**Crystals that contain oxygen: band gap and effective electron mass**

For 10 crystals that contain oxygen, the table gives the band gap and effective electron mass that PBEsol calculations in SIESTA yield. The crystal structures come from an earlier relaxation with PBE. The mean atomic mass in the table follows from the formula rather than from the calculations.

| crystal | structure | mean atomic mass (u) | band gap (eV) | electron mass (mₑ) |
|---|---|---|---|---|
| KCa4AsO3 | P-6m2 | 35.81 | 1.29 | 0.36 |
| Mg4CdO5 | Immm | 28.96 | 2.13 | 0.29 |
| Al5In3O12 | P1 | 33.57 | 2.57 | 0.28 |
| Mg5Zn2O7 | C2/m | 26.02 | 2.75 | 0.28 |
| Al3Ga4InO12 | R3 | 33.33 | 2.91 | 0.26 |
| Mg4ZnO5 | Immm | 24.26 | 3.11 | 0.31 |
| Zr3Hf2O10 | C2/m | 52.71 | 3.29 | 0.86 |
| Sr4Zr3SnO12 | P4/m | 46.74 | 3.60 | 0.48 |
| Hf4Si3GeO16 | P-43m | 46.95 | 4.90 | 0.70 |
| HfSi2O6 | C222 | 36.74 | 4.97 | 0.57 |

When we move to crystals whose effective electron mass is larger, the mean atomic mass mostly becomes higher too. Compare Mg4ZnO5 with Al3Ga4InO12: the effective electron mass is 0.31 mₑ for Mg4ZnO5 and 0.26 mₑ for Al3Ga4InO12, while the mean atomic mass is 24.26 u and 33.33 u. So the crystal with the larger effective electron mass here has the lower mean atomic mass. Splitting the table, we find a mean effective electron mass of 0.71 mₑ for the 3 crystals that contain hafnium and of 0.32 mₑ for all others. The smallest effective electron mass belongs to Al3Ga4InO12 (0.26 mₑ), the largest effective electron mass to Zr3Hf2O10 (0.86 mₑ).